## The change in volume per atom, substitution energy, distance to the site's neighbours and density of states near the Fermi level of point defects in crystals that contain cobalt

Listed below are 6 point defects in crystals that contain cobalt with their change in volume per atom, substitution energy, distance to the site's neighbours and density of states near the Fermi level, each worked out in VASP with r2SCAN.

| crystal | crystal structure | defect | change in volume (%) | substitution energy (eV) | mean distance to neighbours (Å) | DOS within 0.4 eV of the Fermi level (states/eV per atom) |
|---|---|---|---|---|---|---|
| CrCo2Si | Heusler | Nb-doped, cell of 32 atoms | 2.1 | -0.447 | 2.4608 | 0.411 |
| TiNbCo6 | P4/mmm | Ta-doped, cell of 32 atoms | 0.0 | -0.239 | 2.5394 | 1.019 |
| HfCo2 | cubic Laves | Fe-doped, cell of 24 atoms | 0.5 | 0.123 | 2.4217 | 0.752 |
| CoSi2 | fluorite | Nb-doped, cell of 24 atoms | 2.9 | 0.583 | 2.3538 | 0.366 |
| CoNiSi4 | P4/mmm | Cu-doped, cell of 24 atoms | 1.0 | 1.718 | 2.3725 | 0.160 |
| CoIrSi4 | P4/mmm | Au-doped, cell of 24 atoms | 1.7 | 2.042 | 2.5436 | 0.262 |

On the whole, crystals with a higher substitution energy have a lower density of states near the Fermi level, though not every pair follows this. Not all crystals follow this pattern. The substitution energy is higher for Ta-doped TiNbCo6 (-0.239 eV) than for Nb-doped CrCo2Si (-0.447 eV), whereas the density of states near the Fermi level of Ta-doped TiNbCo6 (1.019 states/eV per atom) is higher than that of Nb-doped CrCo2Si (0.411 states/eV per atom). These are neutral defects. The energies listed are for atoms exchanged with the pure elements.